# Crystals that contain tungsten: density of states near the Fermi level, shear modulus and longitudinal speed of sound

Below are 18 crystals that contain tungsten with their density of states near the Fermi level, shear modulus and longitudinal speed of sound. The values come from calculations with PBEsol, run in the unnamed plane-wave code.

```json
[
  {"crystal": "TiW2CN2 (Cm)", "DOS within 0.2 eV of the Fermi level (states/eV per atom)": 0.116, "shear modulus (GPa)": 271.0, "longitudinal speed of sound (km/s)": 7.585},
  {"crystal": "VW2Si6 (C2/m)", "DOS within 0.2 eV of the Fermi level (states/eV per atom)": 0.317, "shear modulus (GPa)": 173.5, "longitudinal speed of sound (km/s)": 7.360},
  {"crystal": "Ta3WC4 (Pm-3m)", "DOS within 0.2 eV of the Fermi level (states/eV per atom)": 0.345, "shear modulus (GPa)": 239.8, "longitudinal speed of sound (km/s)": 6.725},
  {"crystal": "W3Si4 (I4/mmm)", "DOS within 0.2 eV of the Fermi level (states/eV per atom)": 0.166, "shear modulus (GPa)": 189.4, "longitudinal speed of sound (km/s)": 6.576},
  {"crystal": "NbWC (P3m1)", "DOS within 0.2 eV of the Fermi level (states/eV per atom)": 0.356, "shear modulus (GPa)": 159.4, "longitudinal speed of sound (km/s)": 6.343},
  {"crystal": "HfNbW2N4 (P3m1)", "DOS within 0.2 eV of the Fermi level (states/eV per atom)": 0.454, "shear modulus (GPa)": 136.6, "longitudinal speed of sound (km/s)": 6.156},
  {"crystal": "TaCo6W (P-6m2)", "DOS within 0.2 eV of the Fermi level (states/eV per atom)": 0.941, "shear modulus (GPa)": 148.9, "longitudinal speed of sound (km/s)": 6.124},
  {"crystal": "Zr3WSi2 (Fmm2)", "DOS within 0.2 eV of the Fermi level (states/eV per atom)": 0.590, "shear modulus (GPa)": 106.4, "longitudinal speed of sound (km/s)": 6.116},
  {"crystal": "ZrHf2WN4 (P3m1)", "DOS within 0.2 eV of the Fermi level (states/eV per atom)": 0.407, "shear modulus (GPa)": 139.5, "longitudinal speed of sound (km/s)": 6.078},
  {"crystal": "TiRuWC (P-6m2)", "DOS within 0.2 eV of the Fermi level (states/eV per atom)": 0.524, "shear modulus (GPa)": 110.3, "longitudinal speed of sound (km/s)": 6.071},
  {"crystal": "Co2WMo (Cmmm)", "DOS within 0.2 eV of the Fermi level (states/eV per atom)": 0.639, "shear modulus (GPa)": 136.2, "longitudinal speed of sound (km/s)": 6.035},
  {"crystal": "HfTi2WSi4 (Pmm2)", "DOS within 0.2 eV of the Fermi level (states/eV per atom)": 0.532, "shear modulus (GPa)": 73.1, "longitudinal speed of sound (km/s)": 5.739},
  {"crystal": "W3Mo (P4/mmm)", "DOS within 0.2 eV of the Fermi level (states/eV per atom)": 0.526, "shear modulus (GPa)": 148.9, "longitudinal speed of sound (km/s)": 5.448},
  {"crystal": "TaW2Ge6 (C222)", "DOS within 0.2 eV of the Fermi level (states/eV per atom)": 0.350, "shear modulus (GPa)": 116.3, "longitudinal speed of sound (km/s)": 5.307},
  {"crystal": "HfWC (P3m1)", "DOS within 0.2 eV of the Fermi level (states/eV per atom)": 0.363, "shear modulus (GPa)": 114.7, "longitudinal speed of sound (km/s)": 5.164},
  {"crystal": "TiTaRuW (F-43m)", "DOS within 0.2 eV of the Fermi level (states/eV per atom)": 0.544, "shear modulus (GPa)": 84.7, "longitudinal speed of sound (km/s)": 5.082},
  {"crystal": "Al2PtW (P4/mmm)", "DOS within 0.2 eV of the Fermi level (states/eV per atom)": 0.475, "shear modulus (GPa)": 86.5, "longitudinal speed of sound (km/s)": 5.068},
  {"crystal": "Co2AgW (P4/mmm)", "DOS within 0.2 eV of the Fermi level (states/eV per atom)": 1.321, "shear modulus (GPa)": 61.5, "longitudinal speed of sound (km/s)": 5.012}
]
```

The largest value of the density of states near the Fermi level is 1.321 states/eV per atom, for Co2AgW. The smallest is 0.116 states/eV per atom, for TiW2CN2. The density of states near the Fermi level and the shear modulus tend to move in opposite directions. A higher density of states near the Fermi level mostly goes with a lower shear modulus.

The tendency does not hold for TaCo6W and Al2PtW. The density of states near the Fermi level of TaCo6W is higher (0.941 states/eV per atom, against 0.475 states/eV per atom for Al2PtW). Its shear modulus is higher (148.9 GPa, against 86.5 GPa). The trend likewise fails for W3Mo and HfWC. With 0.526 states/eV per atom, W3Mo has a higher density of states near the Fermi level than HfWC at 0.363 states/eV per atom. But W3Mo has a higher shear modulus: 148.9 GPa against 114.7 GPa. Split the table into the 3 crystals that contain cobalt and the rest. The mean density of states near the Fermi level is 0.967 states/eV per atom for the first group and 0.404 states/eV per atom for the second. Ta3WC4 and TaW2Ge6 are close in density of states near the Fermi level (0.345 states/eV per atom and 0.350 states/eV per atom). They are far apart in shear modulus (239.8 GPa and 116.3 GPa).